### Table of formation energy and transverse speed of sound for crystals that contain titanium

For 16 crystals that contain titanium I calculated the formation energy and transverse speed of sound with PET-OMAD-S, running the calculations in UPET 0.3.1. The results are in the table that follows.

| crystal | formation energy (eV/atom) | transverse speed of sound (km/s) |
|---|---|---|
| Ti2TaB6 (R-3m) | −1.024 | 5.7 |
| TiNbC2 (P2/m) | −0.822 | 4.9 |
| ZrTiVN3 (P-3m1) | −1.649 | 4.4 |
| Ti2MoN3 (I4/mmm) | −1.393 | 4.2 |
| ZrHfTi2Nb2N6 (P3m1) | −1.686 | 4.1 |
| CaTiPN (R3m) | −1.235 | 4.0 |
| Hf2TiC2N (P3m1) | −1.328 | 4.0 |
| Hf3Ti2NbN6 (C2/m) | −1.809 | 3.8 |
| TiTa5C6 (P-3m1) | −0.754 | 3.5 |
| ZrTiTa2Si4 (Pm) | −0.739 | 3.5 |
| TiTaSiC3 (C222_1) | −0.022 | 3.2 |
| TiAlCu2 (Heusler) | −0.325 | 2.8 |
| Hf3TiSi2C6 (P31m) | −0.155 | 2.7 |
| Li2TiCu2S4 (Cm) | −0.987 | 2.6 |
| Ti2SiGe (C2/m) | −0.584 | 2.6 |
| TiAlCu2 (P4mm) | −0.208 | 2.4 |

I find the highest formation energy for TiTaSiC3, −0.022 eV/atom, and the lowest for Hf3Ti2NbN6, −1.809 eV/atom. On the whole, the transverse speed of sound is lower where the formation energy is higher, though not in every case.

The tendency does not hold for Ti2TaB6 and Hf3Ti2NbN6. The formation energy of Ti2TaB6 is −1.024 eV/atom and that of Hf3Ti2NbN6 is −1.809 eV/atom, but the transverse speed of sound of Ti2TaB6, 5.7 km/s, is higher than the 3.8 km/s of Hf3Ti2NbN6. Comparing TiNbC2 with Hf2TiC2N gives another exception. With −0.822 eV/atom against −1.328 eV/atom, the formation energy of TiNbC2 is higher, whereas its transverse speed of sound is higher: 4.9 km/s against 4.0 km/s. If I take the 6 crystals that contain nitrogen, their formation energies average −1.517 eV/atom. For the rest of the table the average is −0.562 eV/atom.